# Sheets that contain molybdenum, with calculated minimum direct gap and energy above the bulk

This table gives the minimum direct gap and energy above the bulk of 9 sheets that contain molybdenum. The values come from rVV10 calculations run in VASP.

<table>
<tr><th>crystal</th><th>form</th><th>minimum direct gap (eV)</th><th>energy above the bulk (J/m²)</th></tr>
<tr><td>WMoO6</td><td>single layer</td><td>2.2</td><td>0.46</td></tr>
<tr><td>W2MoS6</td><td>3 layers</td><td>1.5</td><td>0.50</td></tr>
<tr><td>MoSeS</td><td>3 layers</td><td>1.5</td><td>0.50</td></tr>
<tr><td>MoTeS</td><td>single layer</td><td>1.3</td><td>0.43</td></tr>
<tr><td>WMoTe3S</td><td>single layer</td><td>1.1</td><td>0.46</td></tr>
<tr><td>CrW2MoO12</td><td>single layer</td><td>1.1</td><td>0.45</td></tr>
<tr><td>WMoTe4</td><td>4 layers</td><td>0.9</td><td>0.48</td></tr>
<tr><td>MoTeSe</td><td>2 layers</td><td>0.7</td><td>0.52</td></tr>
<tr><td>PtMoSeS3</td><td>2 layers</td><td>0.3</td><td>0.44</td></tr>
</table>

The largest value of the minimum direct gap is 2.2 eV, for WMoO6. The smallest is 0.3 eV, for PtMoSeS3. The minimum direct gap varies without a clear pattern when the crystals are compared by energy above the bulk. For the 3 crystals that contain selenium, the minimum direct gap averages 0.8 eV. For all others it averages 1.4 eV.